## Calculated mean nearest-neighbour distance, band gap and formation energy for crystals of space group Pmm2

The table lists the mean nearest-neighbour distance, band gap and formation energy of 11 crystals of space group Pmm2. All values were calculated with r2SCAN+rVV10 in VASP 6.6.1.

| crystal | mean nearest-neighbour distance (Å) | band gap (eV) | formation energy (eV/atom) |
|---|---|---|---|
| Ba2TaBiO6 | 2.130 | 2.0 | -2.727 |
| ScTaSn2O6 | 2.001 | 1.9 | -2.565 |
| Ca2TaBiO6 | 2.053 | 1.7 | -2.631 |
| TaPb2BiO6 | 2.084 | 1.6 | -1.898 |
| MgGe5O6 | 1.958 | 0.7 | -1.409 |
| MgGeSn4O6 | 2.079 | 0.3 | -1.574 |
| TaW2MoSe8 | 2.544 | 0.0 | -0.713 |
| SiSnC2 | 1.840 | 0.0 | 0.752 |
| TiMo3Se4S4 | 2.468 | 0.0 | -0.941 |
| TaReSn2S8 | 2.462 | 0.0 | -0.504 |
| Nb3AlPtMo3 | 2.597 | 0.0 | -0.246 |

If only the 3 crystals that contain bismuth are taken, the mean band gap is 1.8 eV. For the others, the mean is 0.4 eV. In most cases, a higher formation energy goes with a smaller band gap. Exceptions may occur. One exception is ScTaSn2O6 compared with Ca2TaBiO6: ScTaSn2O6 has the higher formation energy of the two (-2.565 eV/atom against -2.631 eV/atom), yet its band gap is larger (1.9 eV against 1.7 eV).